Band gaps of crystals of space group P3m1

Calculations with SCAN in GPAW supplied the band gaps shown for the 16 crystals of space group P3m1 in this table. All structures were first relaxed with PBEsol, and the properties were then calculated on those geometries. No calculation lies behind the mean atomic mass, which is determined by the composition given in the formula.

\begin{tabular}{lrr}
\hline
crystal & band gap (eV) & mean atomic mass (u) \\
\hline
AlBN2 & 4.796 & 16.5 \\
Zn3BeS4 & 3.227 & 41.7 \\
Al3SbAsP & 0.740 & 51.4 \\
Al2GaSbP2 & 0.396 & 51.2 \\
GaBN2 & 3.843 & 27.1 \\
GaInP2 & 1.022 & 61.6 \\
AlIn2Bi3 & 0.000 & 147.3 \\
Ge3Sn & 0.000 & 84.1 \\
Si2Ge5C & 0.000 & 53.9 \\
Hg8Se3S5 & 0.000 & 125.1 \\
Al3Ga2InAs6 & 0.657 & 65.4 \\
InAg & 0.000 & 111.3 \\
BeGeAs2 & 0.000 & 57.9 \\
TiSiC2 & 1.167 & 25.0 \\
InBN2 & 1.051 & 38.4 \\
AlIn2SbP2 & 0.000 & 73.4 \\
\hline
\end{tabular}

For AlBN2 4.796 eV, GaBN2 3.843 eV, InBN2 1.051 eV, the band gap drops at every step as the changing element moves further down its group. Sorting the table by mean atomic mass shows the band gap changing in the opposite direction in most cases, if not in all. Among the crystals that break the pattern are GaInP2 and Al2GaSbP2, where a higher mean atomic mass for GaInP2 (61.6 u against 51.2 u) goes with a larger band gap (1.022 eV against 0.396 eV). Separating out the 3 crystals that contain boron gives a mean band gap of 3.230 eV for that group and 0.555 eV for the remainder.